## A table of crystals that contain phosphorus with band gap and density

This table lists 8 crystals that contain phosphorus. For each one it gives the band gap and density. All values were calculated with PBEsol+D3 in SIESTA 5.4.2.

| crystal | structure | band gap (eV) | density (g/cm³) |
|---|---|---|---|
| AlB3P4 | P-43m | 0.852 | 2.76 |
| Al2InAsP2 | I-4m2 | 1.438 | 3.71 |
| Ga2InP3 | P6_3mc | 0.911 | 4.39 |
| Ga6AsP4N | P1 | 0.178 | 4.65 |
| Ga3P2N | I-4m2 | 0.247 | 4.67 |
| Ga3SbP2 | I-4m2 | 0.524 | 4.78 |
| Ga6Sb2AsP3 | P1 | 0.542 | 4.97 |
| GaInSbP | Pm | 0.000 | 5.20 |

Put the band gap next to the density. Mostly, when one goes up, the other goes down. But look at Ga6Sb2AsP3 and Ga6AsP4N. Ga6Sb2AsP3 has the larger band gap, 0.542 eV against 0.178 eV. Yet its density is higher: 4.97 g/cm³ against 4.65 g/cm³.